Table of change in volume per atom and distance to the site's neighbours for magnesium-doped crystals that contain silicon

We calculated the change in volume per atom and distance to the site's neighbours of 10 magnesium-doped crystals that contain silicon with PET-OMat-S, using UPET 0.3.1, and the results are given below.

| crystal | crystal structure | defect | change in volume (%) | mean distance to neighbours (Å) |
|---|---|---|---|---|
| SiO2 | rutile | Mg-doped, cell of 48 atoms | 2.1 | 1.968 |
| Al2SiO5 | P-1 | Mg-doped, cell of 32 atoms | 2.5 | 2.052 |
| Si | Cmcm | Mg-doped, cell of 60 atoms | 1.3 | 2.549 |
| Si7Ge | R3m | Mg-doped, cell of 32 atoms | 1.5 | 2.560 |
| Si3Ge4Sn | P-43m | Mg-doped, cell of 32 atoms | −0.2 | 2.564 |
| Si2Sn | P3m1 | Mg-doped, cell of 48 atoms | 1.3 | 2.630 |
| Si6GeSn5 | P3m1 | Mg-doped, cell of 36 atoms | 0.0 | 2.652 |
| WSi2 | I4/mmm | Mg-doped, cell of 48 atoms | 0.8 | 2.693 |
| BaSi2 | Pnma | Mg-doped, cell of 24 atoms | 0.8 | 2.702 |
| HfTiSi4 | F222 | Mg-doped, cell of 36 atoms | 1.2 | 2.849 |

A larger distance to the site's neighbours tended to go with a smaller change in volume per atom. This did not hold for Mg-doped HfTiSi4 and Mg-doped Si3Ge4Sn. Mg-doped HfTiSi4 had a larger distance to the site's neighbours (2.849 Å, against 2.564 Å for Mg-doped Si3Ge4Sn), and yet its change in volume per atom was larger: 1.2 % against −0.2 %. The mean change in volume per atom was 0.4 % for the 3 crystals that contain tin, against 1.5 % for the rest.